**Crystals of four elements: calculated formation energy, band gap and mean nearest-neighbour distance**

Below are 11 crystals of four elements. Their formation energy, band gap and mean nearest-neighbour distance come from OFR2 calculations carried out in VASP 6.6.1.

```
crystal      structure  formation energy (eV/atom)  band gap (eV)  mean nearest-neighbour distance (Å)
Hf2SiGeO8        I-4m2                       -2.97           4.95                                1.759
Ba2Al3GaO8          P3                       -2.89           3.76                                1.912
Nb4Co4SiGe3      P-43m                       -0.60           1.14                                2.429
Be2SiGeP4          I-4                       -0.36           0.95                                2.195
PdPtSiGe        Pmn2_1                       -0.54           0.00                                2.446
CdAu2SiTe4       I-42m                       -0.11           0.00                                2.628
CoNiRuSi6         P3m1                       -0.38           0.00                                2.313
HfTi2MoN4         Pmm2                       -1.57           0.00                                2.140
NiPtSiGe        Pmn2_1                       -0.48           0.00                                2.366
Hf2TiMoN2         Amm2                       -1.21           0.00                                2.090
Ba3CaRu2O9       P-3m1                       -2.23           0.00                                2.139
```

A higher formation energy tends to go with a larger mean nearest-neighbour distance in this table. For Be2SiGeP4 and Nb4Co4SiGe3, the formation energy is -0.36 eV/atom and -0.60 eV/atom, and the mean nearest-neighbour distance is 2.195 Å and 2.429 Å. Here the crystal with the higher formation energy has the smaller mean nearest-neighbour distance, against the tendency. The mean nearest-neighbour distance ranges from 1.759 Å for Hf2SiGeO8 to 2.628 Å for CdAu2SiTe4.

Calculations of this kind do not show whether all of these crystals can be made. Some of them exist only on paper.